### Formation energies of crystals of space group P4/mmm: calculated values

This table contains 11 crystals of space group P4/mmm. Their formation energies were computed in GPAW 26.7.0 with PBEsol. The mean atomic mass in the table is not a result of the calculations but follows from the formula.

| crystal | formation energy (eV/atom) | mean atomic mass (u) |
|---|---|---|
| GaTlBi2 | 0.058 | 173.02 |
| CuAu3 | -0.031 | 163.61 |
| AgBiTe2 | -0.026 | 143.01 |
| NiPt | -0.079 | 126.89 |
| Ba2SnPbSe6 | -0.776 | 107.44 |
| VMo7 | -0.058 | 90.32 |
| Ba2Ca2MgPd3O8 | -1.716 | 51.65 |
| KLaRu2O6 | -1.791 | 47.61 |
| Ti2Al9W | -0.231 | 43.53 |
| BaSrV2O6 | -2.781 | 42.28 |
| Ti2NbAl12Mo | -0.387 | 38.02 |

The lowest formation energy was calculated for BaSrV2O6 and the highest for GaTlBi2, with values of -2.781 eV/atom and 0.058 eV/atom respectively. Where the formation energy is higher, the mean atomic mass is mostly higher too. One exception is given by Ti2NbAl12Mo, whose formation energy (-0.387 eV/atom) is higher than that of KLaRu2O6 (-1.791 eV/atom) while its mean atomic mass (38.02 u) is lower than that of KLaRu2O6 (47.61 u). A mean formation energy of -2.096 eV/atom is found for the 3 crystals that contain oxygen, compared with -0.191 eV/atom for the rest.